The formation energy, density of states near the Fermi level and density given here for 17 crystals that contain hafnium came from PBEsol calculations run in VASP. Unlike the other columns, the mean atomic mass came directly from the formula of each crystal.

| crystal | formation energy (eV/atom) | mean atomic mass (u) | DOS within 0.2 eV of the Fermi level (states/eV per atom) | density (g/cm³) |
|---|---|---|---|---|
| HfTi (R-3m) | 0.11 | 113 | 1.6 | 9.808 |
| HfNb (P2_1/m) | 0.06 | 136 | 1.3 | 11.655 |
| HfNb (C2/m) | 0.04 | 136 | 1.3 | 11.685 |
| Hf2Ru3MoSi3 (Amm2) | −0.79 | 93 | 0.6 | 10.509 |
| Hf3Ni4Si (Pm) | −0.54 | 100 | 0.6 | 11.405 |
| HfSnTe4 (P-4m2) | −0.27 | 135 | 0.5 | 7.332 |
| HfTaW2Mo2 (Imm2) | −0.06 | 153 | 0.5 | 14.722 |
| HfVN2 (R-3m) | −1.55 | 64 | 0.5 | 10.748 |
| HfTaNbN3 (Amm2) | −1.43 | 82 | 0.4 | 12.502 |
| Hf4VN5 (R-3m) | −1.80 | 83 | 0.4 | 12.862 |
| HfTi3N4 (R-3m) | −1.94 | 47 | 0.4 | 7.976 |
| Hf4TiCN4 (R3m) | −1.78 | 83 | 0.3 | 12.382 |
| ZrHfN2 (I4_1/amd) | −1.98 | 74 | 0.3 | 10.686 |
| Sc2Hf3PC4 (R3m) | −0.90 | 70 | 0.3 | 8.796 |
| ZrHfWC3 (P3m1) | −0.67 | 82 | 0.3 | 11.686 |
| Zr2HfSiN4 (Pmm2) | −1.40 | 56 | 0.2 | 8.495 |
| HfNb2WN4 (Pmm2) | −1.23 | 76 | 0.2 | 11.946 |

In most pairs of crystals, the one with the higher formation energy also had the higher mean atomic mass. Not every pair followed it. Sc2Hf3PC4 had a higher formation energy than Hf4VN5 (−0.90 eV/atom against −1.80 eV/atom), but a mean atomic mass of 70 u, which was lower than the 83 u of Hf4VN5. The highest formation energy in the table belonged to HfTi (0.11 eV/atom), the lowest to ZrHfN2 (−1.98 eV/atom).